**Calculated effective electron mass, formation energy and mean nearest-neighbour distance of crystals of space group Pmmm that contain nitrogen**

Listed below are the effective electron mass, formation energy and mean nearest-neighbour distance of 8 crystals of space group Pmmm that contain nitrogen. None of the values is taken from experiment: each was calculated with PBE, with VASP 6.6.1 used for the runs.

| crystal | electron mass (mₑ) | formation energy (eV/atom) | mean nearest-neighbour distance (Å) |
|---|---|---|---|
| ScAlIn2N4 | 0.137 | -0.46 | 2.224 |
| YScInN3 | 0.345 | -1.06 | 2.329 |
| Sc2AlInN4 | 0.259 | -1.07 | 2.172 |
| YScGaN3 | 0.382 | -1.09 | 2.248 |
| Y2ScAl3N6 | 0.133 | -1.12 | 2.226 |
| Sc4GaInN6 | 0.402 | -1.17 | 2.233 |
| Y2ScInN4 | 0.199 | -1.21 | 2.356 |
| Sc6AlInN8 | 0.268 | -1.48 | 2.193 |

The highest formation energy in the table is found for ScAlIn2N4, at -0.46 eV/atom, and the lowest formation energy for Sc6AlInN8, at -1.48 eV/atom. The effective electron mass and the formation energy appear to vary independently of each other in this set.